# Calculated values of volume per atom and density for crystals of space group R3

We calculated the volume per atom and density of 19 crystals of space group R3 with PET-OMat-S+D3(BJ), using UPET, and collect the results in the table below. The mean atomic mass is determined by the composition and is therefore not an outcome of the calculations.

```
crystal,mean atomic mass (u),volume per atom (Å³),density (g/cm³)
BiSb3I12,131,40.805,5.3
TiPbI6,127,38.710,5.5
ZrZnI6,115,36.439,5.2
In8As7P,92,25.467,6.0
SnP2S6,41,22.341,3.1
AlGa2InS6,47,18.760,4.2
Ge3Sn3N8,49,13.239,6.1
GaIn3O6,51,12.184,7.0
Sc2AlBiO6,42,11.968,5.9
ScGaIn2O6,44,11.903,6.1
Zr3Si3N8,34,11.711,4.8
AlGa2N3,35,11.132,5.2
Co4Si3Ge,49,10.870,7.5
HfZn2GeO6,48,10.842,7.3
Li2ZrTeO6,33,10.759,5.1
Li2NbAsO6,28,10.314,4.5
Li2TaVO6,34,9.969,5.7
Li7NbO6,17,9.078,3.1
Li7VO6,14,8.441,2.7
```

The largest volume per atom in the table belongs to BiSb3I12 (40.805 Å³) and the smallest volume per atom to Li7VO6 (8.441 Å³). In general, the mean atomic mass increases with the volume per atom, so that a larger volume per atom mostly goes along with a higher mean atomic mass.

Comparing SnP2S6 and Co4Si3Ge shows a deviation from this behaviour, since SnP2S6 combines a larger volume per atom (22.341 Å³ against 10.870 Å³) with a mean atomic mass that is lower (41 u against 49 u). A mean volume per atom of 38.651 Å³ is found for the 3 crystals that contain iodine, and one of 13.061 Å³ for all others.